Maximum shift of a host atom and maximum gap near the Fermi level of point defects in crystals that contain germanium

Each of the 11 point defects in crystals that contain germanium in this table has its maximum shift of a host atom and maximum gap near the Fermi level given, calculated with PBE in the unnamed code.

| crystal | crystal structure | defect | max. shift of a host atom (Å) | max. gap near the Fermi level (eV) |
|---|---|---|---|---|
| SiGe5AsP5 | – | As-on-P antisite (site 3 of 5), sheet, cell of 36 atoms | 0.04 | 1.504 |
| AlGaGeO5 | Pc | Ge-on-Ga antisite (6-fold site), cell of 32 atoms | 0.06 | 2.291 |
| Ge3N4 | P6_3/m | N vacancy (site 1 of 2), cell of 41 atoms | 0.09 | 1.298 |
| SiGe4SnN8 | P1 | Si-on-Ge antisite (site 3 of 4), cell of 28 atoms | 0.11 | 1.392 |
| MgZnSiGeO6 | R3 | Ge-on-Mg antisite, cell of 40 atoms | 0.15 | 1.851 |
| Si7Ge4Sn | Cm | Sn-on-Si antisite (site 7 of 7), cell of 24 atoms | 0.19 | 0.237 |
| Si3GeO8 | P2/m | O vacancy (site 2 of 4), cell of 47 atoms | 0.20 | 3.022 |
| MgGeO3 | C2/m | Ge-on-Mg antisite, cell of 30 atoms | 0.22 | 1.596 |
| Si2GeN4 | Imma | Si vacancy (6-fold site), cell of 27 atoms | 0.61 | 1.625 |
| Ge2Se3S | C2 | Se vacancy (site 2 of 2), cell of 47 atoms | 0.65 | 1.158 |
| Mg2GeSnO6 | R3 | Ge interstitial, cell of 41 atoms | 0.69 | 1.795 |

Between the maximum shift of a host atom and the maximum gap near the Fermi level there is no clear pattern here.